**Calculated volume per atom and density of crystals of space group Fm-3m**

Calculations with MACE-MPA-0+D3(BJ) in MACE yield the volume per atom and density of the 19 crystals of space group Fm-3m in the table. No calculation is needed for the mean atomic mass, which follows from the formula.

| crystal | volume per atom (Å³) | mean atomic mass (u) | density (g/cm³) |
|---|---|---|---|
| K3BiCl6 | 34.9 | 54 | 2.563 |
| RbKCa2F6 | 18.0 | 32 | 2.941 |
| Rb3BiCl6 | 37.8 | 68 | 2.982 |
| Cs3BiCl6 | 41.1 | 82 | 3.313 |
| K2CuBiCl6 | 27.9 | 56 | 3.356 |
| Rb2MnF6 | 17.8 | 38 | 3.520 |
| Cs2SiF6 | 20.2 | 45 | 3.723 |
| K2InAgF6 | 18.1 | 41 | 3.806 |
| K2CuBiBr6 | 32.4 | 83 | 4.256 |
| K2CuBiI6 | 39.9 | 111 | 4.623 |
| Cs2SnI6 | 44.3 | 127 | 4.775 |
| Sr2ZrTiO6 | 13.2 | 41 | 5.154 |
| NaLaZr2O6 | 14.1 | 44 | 5.170 |
| BaSrZr2O6 | 14.9 | 50 | 5.625 |
| Sr2OsH6 | 12.1 | 41 | 5.662 |
| Sr2TiSnO6 | 12.7 | 44 | 5.705 |
| Sr2HfSnO6 | 13.7 | 57 | 6.886 |
| Ba2HfTiO6 | 13.7 | 60 | 7.227 |
| Ba2TiPbO6 | 14.3 | 63 | 7.249 |

Where the volume per atom is larger, the density is mostly lower. The tendency does not hold for Cs2SnI6 and RbKCa2F6: the volume per atom of Cs2SnI6 is larger (44.3 Å³ against 18.0 Å³), but its density, 4.775 g/cm³, is higher than that of RbKCa2F6, 2.941 g/cm³. The higher density of Cs2SnI6 compared with RbKCa2F6, despite more volume per atom, follows from its heavier atoms, 127 u on average against 32 u. Density being mean atomic mass divided by volume per atom, the mass difference prevails. Nearly equal in volume per atom (14.1 Å³ and 14.3 Å³), NaLaZr2O6 and Ba2TiPbO6 differ clearly in density (5.170 g/cm³ and 7.249 g/cm³).